The table lists 13 crystals that contain tellurium with their effective electron mass, linear thermal expansion coefficient at 300 K, Debye temperature and shear modulus. All values come from PBEsol calculations run in VASP.

| crystal | structure | electron mass (mₑ) | linear thermal expansion at 300 K (×10⁻⁶/K) | elastic Debye temperature (K) | shear modulus (GPa) |
|---|---|---|---|---|---|
| K4Li4Te3S | I4mm | 0.267 | 32 | 227.72 | 13.10 |
| Rb6Te2Se | Immm | 0.297 | 28 | 124.06 | 6.01 |
| Rb2Te | antifluorite | 0.293 | 28 | 118.49 | 5.68 |
| Na5Li3Te4 | P-43m | 0.220 | 28 | 198.15 | 10.39 |
| LiSbTe2 | R-3m | 0.147 | 24 | 212.27 | 21.84 |
| BaAgTeF | P4/nmm | 0.251 | 21 | 188.61 | 18.02 |
| Y2Tl2TeS3 | Cm | 1.073 | 19 | 220.21 | 24.84 |
| In2CdTe4 | I-4 | 0.083 | 10 | 159.02 | 14.32 |
| Zn2TeSe | P-4m2 | 0.086 | 8 | 241.37 | 25.18 |
| MgZnTe2 | R3m | 0.114 | 7 | 198.25 | 16.12 |
| BeCd2Te2S | I-4m2 | 0.128 | 6 | 220.39 | 21.04 |
| AlGaAg2Te4 | I-4 | 0.071 | 6 | 190.22 | 17.83 |
| Cd2TeSe | P-4m2 | 0.046 | 5 | 169.30 | 14.53 |

Zn2TeSe has the highest Debye temperature here, 241.37 K. Rb2Te has the lowest, 118.49 K. The Debye temperature and the shear modulus tend to move together. A higher Debye temperature usually comes with a higher shear modulus. There can be exceptions. K4Li4Te3S and BaAgTeF break the pattern. The Debye temperature of K4Li4Te3S is higher: 227.72 K against 188.61 K. But its shear modulus is lower: 13.10 GPa against 18.02 GPa. The same thing happens with Na5Li3Te4 and Cd2TeSe. Na5Li3Te4 has a Debye temperature of 198.15 K, and Cd2TeSe has 169.30 K. That gives Na5Li3Te4 the higher Debye temperature. But in shear modulus it is 10.39 GPa against 14.53 GPa, so Na5Li3Te4's shear modulus is lower.

Calculations like these do not tell us whether all of these crystals can be made. Some of them exist only on paper.